CP2K calculations at the PBE+D3(BJ) level were carried out for 7 crystals that contain lead, and the resulting volumes per atom are tabulated below. The mean atomic mass given in the table is derived from the formula, not from the calculations.

\begin{tabular}{lrrr}
\hline
crystal & structure & volume per atom (Å³) & mean atomic mass (u) \\
\hline
PbO2 & rutile & 14.62 & 79.7 \\
LiPb & Amm2 & 23.00 & 107.1 \\
LiPb & Pmmn & 23.13 & 107.1 \\
PbCO4 & I4\_1md & 15.98 & 47.2 \\
SrPbPI & Pmm2 & 43.36 & 113.2 \\
Ba2SrPbI2Cl2F4 & Pm & 25.35 & 80.8 \\
BaPb3 & Cu3Au type & 33.48 & 189.7 \\
\hline
\end{tabular}

The volume per atom ranges from 14.62 Å³ for PbO2 to 43.36 Å³ for SrPbPI. Crystals with a higher mean atomic mass tend to have a larger volume per atom as well. Against this trend, the volume per atom of LiPb (Amm2) (23.00 Å³) is smaller than that of Ba2SrPbI2Cl2F4 (25.35 Å³), even though the mean atomic mass of LiPb (Amm2) (107.1 u) is higher than that of Ba2SrPbI2Cl2F4 (80.8 u).